Computed change in volume per atom and distance to the site's neighbours for point defects in crystals that contain sulfur

This memo reports the change in volume per atom and distance to the site's neighbours of 9 point defects in crystals that contain sulfur. All values were calculated with PBEsol using Quantum ESPRESSO 7.5.

```
crystal	crystal structure	defect	change in volume (%)	mean distance to neighbours (Å)
Ge5Te3S2	Cm	6.67% Al	-0.43	2.873
VTl3S4	I-43m	I-doped, cell of 32 atoms	2.60	2.578
Zn3Hg3Te5S	P3m1	16.7% Cu	-1.39	2.581
Cd2HgSeS2	P3m1	Cu-doped, cell of 24 atoms	-3.04	2.348
MnS	rock salt	Cr-doped, cell of 32 atoms	0.35	2.430
SbAsTe2S	R3m	P-doped, cell of 35 atoms	-0.30	2.806
Zr2CS	P6_3/mmc	12.5% Cl	0.29	2.710
In2SeS	Pmn2_1	25% N	-4.35	2.108
Zn4CdS5	I-4m2	25% Li	0.63	2.430
```

No clear relation between distance to the site's neighbours and change in volume per atom is apparent in this table.